Here we give the effective electron mass, mean nearest-neighbour distance, minimum direct gap and effective hole mass for 8 crystals that contain aluminium. These are calculated values, obtained with PBEsol in VASP.

\begin{tabular}{lrrrr}
\hline
crystal & electron mass (mₑ) & mean nearest-neighbour distance (Å) & minimum direct gap (eV) & hole mass (mₑ) \\
\hline
YAl4Ga3N8 (Pm) & 0.249 & 1.92 & 2.6 & 2.507 \\
NaAlCd2Te4 (I-42m) & 0.121 & 2.72 & 1.1 & 0.288 \\
Ba3ZrAl2O8 (Cm) & 0.566 & 2.05 & 3.0 & 1.718 \\
ScAlCd4O7 (P6\_3/mmc) & 0.176 & 2.08 & 0.5 & 4.178 \\
Al5In3As8 (P3m1) & 0.060 & 2.50 & 0.6 & 0.175 \\
YAlN2 (I4\_1/amd) & 0.328 & 2.04 & 1.0 & 0.433 \\
Al2GaIn2Sb5 (Cm) & 0.026 & 2.69 & 0.3 & 0.062 \\
Al3GaSe6 (R3) & 0.073 & 2.52 & 0.8 & 0.476 \\
\hline
\end{tabular}

YAl4Ga3N8 and NaAlCd2Te4 mark the lower and upper limits of the mean nearest-neighbour distance, with 1.92 Å and 2.72 Å respectively. Crystals with a larger mean nearest-neighbour distance tend to have a smaller effective electron mass, though not without exceptions.

Compare NaAlCd2Te4 and Al5In3As8. The mean nearest-neighbour distance of NaAlCd2Te4 (2.72 Å) is larger than that of Al5In3As8 (2.50 Å), but the effective electron mass of NaAlCd2Te4 (0.121 mₑ) is larger than that of Al5In3As8 (0.060 mₑ). With almost equal mean nearest-neighbour distance, 2.05 Å for Ba3ZrAl2O8 and 2.04 Å for YAlN2, the two crystals still differ clearly in effective electron mass: 0.566 mₑ and 0.328 mₑ.